Using GPAW 26.7.0, the density of states near the Fermi level, degree of spin polarisation near the Fermi level and net spin moment per atom were calculated at the PBE level for 6 crystals of space group Pmm2, and the values are summarised in the following table. The geometries were taken from earlier relaxations performed with PBEsol.

```
crystal     DOS within 0.2 eV of the Fermi level (states/eV per atom)  degree of spin polarisation (%)  net moment per atom (μB)
Ni2AgAu                                                           1.1                               62                      0.18
Co3Au3Sn2                                                         1.1                               61                      0.52
AlCoCu4Ag2                                                        0.7                               59                      0.20
CoCu3                                                             0.8                               55                      0.37
NiPd2Pt                                                           1.6                               45                      0.42
TiMnZnPb                                                          0.8                               10                      0.67
```

Broadly speaking, the degree of spin polarisation near the Fermi level and the net spin moment per atom move in opposite directions: where the former is higher, the latter is usually smaller. This tendency is not without exceptions. Co3Au3Sn2 has a higher degree of spin polarisation near the Fermi level than CoCu3 (61 % against 55 %), yet its net spin moment per atom is larger (0.52 μB against 0.37 μB). The degree of spin polarisation near the Fermi level of Ni2AgAu (62 %) is close to that of Co3Au3Sn2 (61 %), whereas their net spin moments per atom differ appreciably (0.18 μB and 0.52 μB). The largest net spin moment per atom in the table is that of TiMnZnPb (0.67 μB), and the smallest is that of Ni2AgAu (0.18 μB).